Point defects in crystals that contain aluminium: outward shift of the neighbours and maximum shift of a host atom

The table covers 15 point defects in crystals that contain aluminium. Each row gives outward shift of the neighbours and maximum shift of a host atom as calculated with r2SCAN, using the unnamed code.

```
crystal     crystal structure                                             defect  mean outward shift of neighbours (Å)  max. shift of a host atom (Å)
ScZn3AlO6                 R3m  Al-on-Zn antisite (site 2 of 3), cell of 33 atoms                                 −0.17                          0.229
AlInAsP                  P3m1                       In vacancy, cell of 35 atoms                                 −0.33                          0.454
Al3SbAs2                I-4m2                       As vacancy, cell of 53 atoms                                 −0.16                          0.274
AlGaAg2Se4                I-4                       Se vacancy, cell of 39 atoms                                  0.03                          0.782
TaNbAl2O8                  Cm         Al vacancy (site 1 of 2), cell of 35 atoms                                  0.15                          0.277
SrAl2             cubic Laves                       Al vacancy, cell of 47 atoms                                  0.12                          0.136
Al3Ru4Mo               I4/mmm                       Mo vacancy, cell of 31 atoms                                 −0.04                          0.089
Al4AsP3                  Amm2          P vacancy (site 1 of 2), cell of 31 atoms                                 −0.13                          0.603
Nb2AlC               P6_3/mmc                Nb-on-Al antisite, cell of 32 atoms                                  0.02                          0.072
Ti3Al8W                  Amm2   W-on-Ti antisite (site 1 of 3), cell of 36 atoms                                 −0.01                          0.023
AlP               zinc blende                       Al vacancy, cell of 53 atoms                                  0.02                          0.025
AlCu                     C2/m         Cu vacancy (site 2 of 3), cell of 29 atoms                                 −0.04                          0.242
Sc3AlGaN5                  Cm         Sc vacancy (site 2 of 3), cell of 29 atoms                                  0.12                          0.165
Al3GaO6                    R3         Al vacancy (site 3 of 3), cell of 69 atoms                                  0.16                          0.197
Al2SbAs                  P3m1  Al-on-As antisite (site 2 of 3), cell of 48 atoms                                  0.07                          0.075
```

Here the outward shift of the neighbours and the maximum shift of a host atom seem unrelated, at least in any way the table makes clear. Nearly the same maximum shift of a host atom, 0.274 Å for the As vacancy in Al3SbAs2 and 0.277 Å for the Al vacancy in TaNbAl2O8, comes here with clearly different values of outward shift of the neighbours: −0.16 Å and 0.15 Å. The Se vacancy in AlGaAg2Se4 has the largest maximum shift of a host atom in the table, 0.782 Å, and the W-on-Ti antisite in Ti3Al8W the smallest, 0.023 Å.